Point defects in crystals that contain magnesium and their maximum gap near the Fermi level and maximum atomic spin moment

The following table contains calculated maximum gap near the Fermi level and maximum atomic spin moment for 10 point defects in crystals that contain magnesium. All calculations used PBE and were run in VASP. The structures employed here were taken from earlier relaxations performed with PBEsol.

```
crystal     crystal structure                                      defect  max. gap near the Fermi level (eV)  max. spin moment of an atom (μB)
Li6MgCl8                Fm-3m  Cl vacancy (6-fold site), cell of 29 atoms                                 3.8                               0.0
Mg2Ti3O8               P6_3mc  Mg vacancy (6-fold site), cell of 25 atoms                                 2.4                               0.2
RbMgF3               P6_3/mmc  Rb vacancy (site 1 of 2), cell of 29 atoms                                 7.1                               0.2
CaMgO2                   R-3m                Mg vacancy, cell of 27 atoms                                 4.7                               0.2
Mg2SiGeN4                P2_1  Mg vacancy (site 1 of 2), cell of 31 atoms                                 2.8                               0.3
MgZnO2                   R-3m                   N-doped, cell of 28 atoms                                 2.2                               0.3
Mg3Zn2CdO6               P3m1                                     4.17% N                                 1.0                               0.4
MgCdCl4                   I-4                  Au-doped, cell of 30 atoms                                 1.9                               0.4
MgGa2GeN4                 I-4                Ge vacancy, cell of 39 atoms                                 1.2                               0.5
Mg4ZnO5                  C2/m                  Cu-doped, cell of 50 atoms                                 1.9                               0.6
```

The maximum gap near the Fermi level and the maximum atomic spin moment are inversely correlated in this set: a larger maximum gap near the Fermi level is mostly accompanied by a smaller maximum atomic spin moment. A comparison of Cu-doped Mg4ZnO5 and Mg3Zn2CdO6 with 4.17% N runs against this tendency. Cu-doped Mg4ZnO5 has the larger maximum gap near the Fermi level of the two (1.9 eV against 1.0 eV), while its maximum atomic spin moment (0.6 μB) is larger than that of Mg3Zn2CdO6 with 4.17% N (0.4 μB). The same departure from the trend is seen for the Rb vacancy in RbMgF3 and the Cl vacancy in Li6MgCl8: the maximum gap near the Fermi level is larger for the Rb vacancy in RbMgF3 (7.1 eV) than for the Cl vacancy in Li6MgCl8 (3.8 eV), but the maximum atomic spin moment of the Rb vacancy in RbMgF3 (0.2 μB) is larger than that of the Cl vacancy in Li6MgCl8 (0.0 μB). The maximum gap near the Fermi level ranges from 1.0 eV for Mg3Zn2CdO6 with 4.17% N to 7.1 eV for the Rb vacancy in RbMgF3. Of the crystals listed, 3 contain zinc. Their maximum gap near the Fermi level averages 1.7 eV, whereas the remaining crystals average 3.4 eV.